Tabulated density, Poisson's ratio and band gap for crystals that contain lithium

For 7 crystals that contain lithium, the density, Poisson's ratio and band gap were computed with VASP using PBE. The values are collected in the table below.

```
crystal	structure	density (g/cm³)	Poisson's ratio	band gap (eV)
LiMg	CsCl type	1.3	0.229	0.0
Li3Ga	Fm-3m	2.3	0.241	0.0
Li3SbTe4	P-43m	3.4	0.255	0.8
NaLi4Ag3S4	P-43m	3.8	0.337	1.1
LiMgBi	half-Heusler	5.7	0.306	0.0
Li2AgBi	Heusler	7.2	0.378	0.0
Li2AgAu	Heusler	8.5	0.364	0.0
```

Where the Poisson's ratio is higher, the density is usually higher too. The tendency is not without exceptions. Thus NaLi4Ag3S4 has a higher Poisson's ratio than LiMgBi (0.337 against 0.306), yet its density is lower: 3.8 g/cm³ compared with 5.7 g/cm³. The 3 crystals that contain silver have a mean Poisson's ratio of 0.360, compared with 0.258 for the rest.